The data set covers 10 films with (11-20) faces that contain selenium. For each of them the table gives the minimum direct gap and ionisation energy, calculated with HSE06 in the unnamed code. Before these calculations, the crystal structures were relaxed with PBEsol.

```
crystal             crystal structure                     film  minimum direct gap (eV)  ionisation energy (eV)
Cd5TeSeS3(11-20)                  R3m                    8.5 Å                    2.274                   6.154
MgZn4Se4S(11-20)                  R3m                    4.0 Å                    3.525                   6.522
ZnHgTeSe(11-20)                   R3m                    6.5 Å                    1.804                   5.747
La2MgHfSeO5(11-20)                  –  11 Å, Se at the surface                    3.762                   7.526
Zn4HgTe2Se3(11-20)                R3m                    8.3 Å                    2.225                   5.768
Hg2TeSe(11-20)                   P3m1                    6.7 Å                    1.749                   5.730
ZnHgSeS(11-20)                   P3m1                    6.1 Å                    2.514                   6.334
MgZnSe2(11-20)                    R3m                    8.2 Å                    3.325                   6.611
CdPbSeS(11-20)                    R3m                    8.3 Å                    2.590                   5.699
NaAuSe(11-20)                P6_3/mmc                    8.8 Å                    3.104                   5.819
```

I find the largest minimum direct gap for La2MgHfSeO5(11-20) (3.762 eV) and the smallest minimum direct gap for Hg2TeSe(11-20) (1.749 eV). I see a tendency for crystals with a higher ionisation energy to have a larger minimum direct gap too, with some exceptions.

Zn4HgTe2Se3(11-20) has a higher ionisation energy than CdPbSeS(11-20) (5.768 eV against 5.699 eV), yet its minimum direct gap is smaller (2.225 eV against 2.590 eV). ZnHgSeS(11-20) and NaAuSe(11-20) also go against the tendency. ZnHgSeS(11-20) has the higher ionisation energy (6.334 eV against 5.819 eV), yet its minimum direct gap of 2.514 eV is smaller than that of NaAuSe(11-20), which is 3.104 eV.